### Computed substitution energy, distance to the site's neighbours and change in volume per atom for a set of point defects in crystals that contain cobalt

For 11 point defects in crystals that contain cobalt we collect here the substitution energy, distance to the site's neighbours and change in volume per atom, obtained from calculations with SevenNet-l3i5 in SevenNet.

```
crystal    crystal structure                      defect  substitution energy (eV)  mean distance to neighbours (Å)  change in volume (%)
Li2FeCoP2              P-4m2  Na-doped, cell of 24 atoms                      0.69                            2.831                  2.91
Co3Ru               P6_3/mmc  Pd-doped, cell of 24 atoms                      0.18                            2.599                  0.99
CoNi4Ru3                P2/m  Cu-doped, cell of 32 atoms                      0.52                            2.592                  0.25
Al6CoNi                P-6m2  Fe-doped, cell of 32 atoms                     -0.23                            2.590                 -0.59
CoSi                   P2_13   V-doped, cell of 32 atoms                      0.63                            2.587                  1.63
Co8Si7Ge                  R3  Ni-doped, cell of 32 atoms                      0.28                            2.569                  0.32
Hf4Co7Ge6              Im-3m  Ir-doped, cell of 34 atoms                     -0.19                            2.567                  1.35
MnGaCo2              Heusler  Ni-doped, cell of 32 atoms                     -0.01                            2.504                  0.27
CoSi2               fluorite  Mg-doped, cell of 24 atoms                      1.46                            2.418                  2.39
TaCo2            cubic Laves  Ni-doped, cell of 24 atoms                     -0.05                            2.385                  0.02
FeCo               CsCl type  Be-doped, cell of 32 atoms                     -1.17                            2.214                 -4.09
```

In this set, no crystal exceeds Mg-doped CoSi2 in substitution energy (1.46 eV), and none falls below Be-doped FeCo (-1.17 eV). On the whole, the substitution energy is higher in crystals whose change in volume per atom is larger, although not in every case. The tendency breaks down for Ir-doped Hf4Co7Ge6 and Cu-doped CoNi4Ru3: Ir-doped Hf4Co7Ge6 has the larger change in volume per atom of the two (1.35 % against 0.25 %), yet its substitution energy (-0.19 eV) is lower than that of Cu-doped CoNi4Ru3 (0.52 eV).

The energies listed are for neutral defects, where atoms are exchanged with the pure elements.